**A table of degree of spin polarisation near the Fermi level and density of states near the Fermi level for crystals of three elements**

We calculated the degree of spin polarisation near the Fermi level and density of states near the Fermi level of 9 crystals of three elements with r2SCAN. The calculations used VASP 6.6.1. The table gives the results. We used structures relaxed with PBEsol.

| crystal | structure | degree of spin polarisation (%) | DOS within 0.2 eV of the Fermi level (states/eV per atom) |
|---|---|---|---|
| HfVO4 | P4/mmm | 100 | 0.117 |
| RbFeS2 | C2/c | 95 | 0.387 |
| GdCo3B2 | P6/mmm | 19 | 0.397 |
| ZnCrSi | C2 | 77 | 0.403 |
| Al5NiW2 | P4/mmm | 66 | 0.482 |
| Fe6NiGe | P4/mmm | 51 | 0.669 |
| YRu3Sn2 | P6/mmm | 25 | 0.822 |
| V6NiGe | Pm-3 | 25 | 1.018 |
| CoRhRu2 | Pmm2 | 14 | 1.068 |

HfVO4 has the highest degree of spin polarisation near the Fermi level, 100 %. CoRhRu2 has the lowest degree of spin polarisation near the Fermi level, 14 %. Crystals with a higher density of states near the Fermi level tend to have a lower degree of spin polarisation near the Fermi level. Compare Fe6NiGe with GdCo3B2. The density of states near the Fermi level of Fe6NiGe is higher, at 0.669 states/eV per atom against 0.397 states/eV per atom. But its degree of spin polarisation near the Fermi level is higher, at 51 % against 19 %.